**Minimum direct gaps of crystals that contain caesium from calculation**

We calculate the minimum direct gaps of 6 crystals that contain caesium with MS2, using GPAW 26.7.0, and collect the results in the table below. Before these calculations, another method, PBE, relaxed the structures. Unlike the other columns, the mean atomic mass comes from the chemical formula, not from a calculation.

| crystal | structure | mean atomic mass (u) | minimum direct gap (eV) |
|---|---|---|---|
| CsTlAs2F12 | P-1 | 45 | 5.3 |
| Cs2SnPbI6 | P4/mmm | 135 | 0.8 |
| CsTlSnF6 | P3m1 | 63 | 5.2 |
| CsPbBr3 | Amm2 | 116 | 2.0 |
| CsI3 | Pnma | 128 | 2.3 |
| Cs2SnPbBr6 | P4/mmm | 107 | 1.1 |

As the minimum direct gap rises, the mean atomic mass tends to fall. The tendency breaks for CsI3 and Cs2SnPbBr6. With 2.3 eV against 1.1 eV, the minimum direct gap of CsI3 is larger, yet its mean atomic mass (128 u) is higher than that of Cs2SnPbBr6 (107 u). The minimum direct gap is largest for CsTlAs2F12, at 5.3 eV, and smallest for Cs2SnPbI6, at 0.8 eV.